This table gives the band gap and ionisation energy of 10 films with (100) faces that contain phosphorus as calculated with r2SCAN in VASP.

| crystal | crystal structure | film | band gap (eV) | ionisation energy (eV) |
|---|---|---|---|---|
| ThAgPO(100) | P4/nmm | 7.9 Å | 0.29 | 3.30 |
| Ga6Sb2AsP3(100) | C2 | 12.3 Å | 1.10 | 5.10 |
| Ga2InAs2P(100) | Imm2 | 4.1 Å | 1.99 | 5.53 |
| Al4InSb4P(100) | I-4 | 19.2 Å | 0.81 | 5.19 |
| Ga5As2P3(100) | C2 | 8.7 Å | 1.20 | 4.95 |
| Ga5AsP3N(100) | Imm2 | 7.5 Å | 0.76 | 5.16 |
| AlGa4P5(100) | Imm2 | 3.9 Å | 2.31 | 5.93 |
| BeCdSn2P4(100) | I-4 | 8.5 Å | 1.07 | 4.97 |
| B3P2N(100) | Imm2 | 7.5 Å | 1.24 | 5.82 |
| BPS4(100) | I-4 | 7.9 Å | 2.27 | 5.78 |

As a rule, where the band gap is larger, the ionisation energy is higher too. The band gap of Ga5As2P3(100) is larger than that of Al4InSb4P(100), 1.20 eV compared with 0.81 eV, and still its ionisation energy is lower: 4.95 eV for Ga5As2P3(100), 5.19 eV for Al4InSb4P(100). The largest band gap in this set belongs to AlGa4P5(100) (2.31 eV) and the smallest to ThAgPO(100) (0.29 eV).